For 13 sulfur-doped crystals, the change in volume per atom and distance to the site's neighbours were calculated with PBE, using VASP 6.6.1, and are collected in the table that follows.

| crystal | crystal structure | defect | change in volume (%) | mean distance to neighbours (Å) |
|---|---|---|---|---|
| ZnO | zinc blende | S-doped, cell of 32 atoms | 3.102 | 2.270 |
| Na4AsBr | I4/mmm | S-doped, cell of 24 atoms | -1.425 | 2.855 |
| GaAlSb2 | P-4m2 | S-doped, cell of 32 atoms | -0.892 | 2.560 |
| AlP | Imm2 | S-doped, +0.8% biaxial strain in the (110) plane, cell of 32 atoms | -0.469 | 2.470 |
| Ta3NbO10 | Cm | S-doped, cell of 28 atoms | 3.204 | 2.431 |
| CaCd2P2 | P-3m1 | S-doped, cell of 30 atoms | 0.956 | 2.903 |
| Zn3Cd2O5 | Cm | S-doped, cell of 30 atoms | 2.811 | 2.400 |
| Zr2Fe2AsI | R3m | S-doped, cell of 24 atoms | 0.038 | 2.759 |
| CdSiN2 | R3m | S-doped, cell of 28 atoms | 4.777 | 2.106 |
| InAlN2 | Cm | S-doped, cell of 36 atoms | 3.759 | 2.408 |
| YScAlN3 | P3m1 | S-doped, cell of 24 atoms | 3.918 | 2.475 |
| TaNbC2 | P-6m2 | S-doped, cell of 32 atoms | 2.590 | 2.357 |
| Hf5Al2C3 | R-3m | S-doped, cell of 30 atoms | 1.459 | 2.434 |

- A general tendency may be observed here: the larger the change in volume per atom, the smaller, as a rule, the distance to the site's neighbours.
- One exception is S-doped YScAlN3. Its change in volume per atom of 3.918 % exceeds the 2.590 % of S-doped TaNbC2, while its distance to the site's neighbours, at 2.475 Å, is larger than that of S-doped TaNbC2, at 2.357 Å.
- The distance to the site's neighbours is largest for S-doped CaCd2P2, which reaches 2.903 Å, and smallest for S-doped CdSiN2, which has 2.106 Å.
- The 3 crystals that contain nitrogen have a mean distance to the site's neighbours of 2.330 Å, the others one of 2.544 Å.